# Table of calculated lattice parameter c and band gap on the k-point mesh for crystals of space group Imma that contain fluorine

For 8 crystals of space group Imma that contain fluorine, the lattice parameter c and band gap on the k-point mesh given in the table were obtained from PBE+U calculations performed with VASP 6.6.1. A gap below 0.1 eV counts as zero.

| crystal | c (Å) | gap on the k-point mesh (eV) |
|---|---|---|
| NaSrFe2F7 | 10.754 | 3.3 |
| KInCoF6 | 11.018 | 2.4 |
| InCoAg2F7 | 8.033 | 1.1 |
| VCdAg2F7 | 7.922 | 1.3 |
| LiMn2HgF7 | 10.691 | 0.5 |
| Na2VMnF7 | 7.689 | 1.9 |
| NaFe2AgF7 | 7.762 | 1.4 |
| Na2LuCoF7 | 7.759 | 3.5 |

The lattice parameter c ranges from 7.689 Å for Na2VMnF7 to 11.018 Å for KInCoF6. Within this table, the band gap on the k-point mesh and the lattice parameter c show no clear relation to each other. Averaged over the 3 crystals that contain silver, the lattice parameter c is 7.906 Å, compared with 9.582 Å for the others.